Computed densities of states near the Fermi level of crystals that contain platinum

This table covers 11 crystals that contain platinum. The columns give densities of states near the Fermi level, calculated with r2SCAN+rVV10 using the unnamed code. Before these calculations, the structures had been relaxed with PBEsol. The formula of each crystal fixes its mean atomic mass. The calculations play no part in it.

```
crystal	DOS within 0.2 eV of the Fermi level (states/eV per atom)	mean atomic mass (u)
MnPt3 (Cu3Au type)	0.674	160.04
MnFe4Pt5 (P2/m)	0.578	125.37
Pt4Si3Ge (Pm)	0.219	117.15
Pd2Pt2Si3Ge (Pm)	0.229	94.99
Co2Ni2PdPt (P3m1)	1.006	89.46
Ni2Pt2Si3Ge (Pm)	0.222	83.05
Ni3PtGe4 (Pm)	0.306	82.71
Ti2Pt2Si3Ge (Pm)	0.563	80.35
Ti2PtIrSi4 (Pm)	0.404	74.42
Ni3PtSi4 (Pm)	0.258	60.44
Al4Ni3Pt (Pm)	0.337	59.89
```

For the density of states near the Fermi level, Pt4Si3Ge marks the low end of the table and Co2Ni2PdPt the high end. The mean atomic mass and the density of states near the Fermi level show no clear relation in this table.